Computed outward shift of the neighbours and gap between filled and empty levels across point defects in crystals that contain zinc

Calculated with r2SCAN+D3(BJ)-ATM in the unnamed code, the outward shift of the neighbours and gap between filled and empty levels of 8 point defects in crystals that contain zinc are collected in the table below.

```
crystal	crystal structure	defect	mean outward shift of neighbours (Å)	gap between filled and empty levels (eV)
Zn2BiSbO6	R-3	Zn vacancy, cell of 39 atoms	0.166	0.00
ZnS	P6_3mc	S vacancy (site 1 of 2), cell of 31 atoms	-0.218	2.05
Zn3TeO6	R3	Te vacancy, cell of 39 atoms	0.243	0.00
Mg2Zn4Te5Se	P3m1	Te vacancy (site 4 of 5), cell of 35 atoms	-0.127	1.41
ZnSn3O4	P-1	Zn-on-Sn antisite (site 2 of 3), cell of 32 atoms	0.068	1.29
Mg5Zn2O7	C2/m	O vacancy (next to 3 Mg and 3 Zn), cell of 55 atoms	-0.060	2.91
SrZnSbF	P4/nmm	Sr vacancy, cell of 31 atoms	0.254	0.00
Zn2CdO3	P6_3mc	Zn vacancy (site 1 of 2), cell of 47 atoms	0.172	0.04
```

At the top of the outward shift of the neighbours range sits the Sr vacancy in SrZnSbF with 0.254 Å. At the bottom is the S vacancy in ZnS with −0.218 Å. Where outward shift of the neighbours is larger, gap between filled and empty levels is usually smaller. Against the tendency, the O vacancy in Mg5Zn2O7 shows a larger outward shift of the neighbours than the S vacancy in ZnS (−0.060 Å vs. −0.218 Å), while its gap between filled and empty levels is larger (2.91 eV vs. 2.05 eV).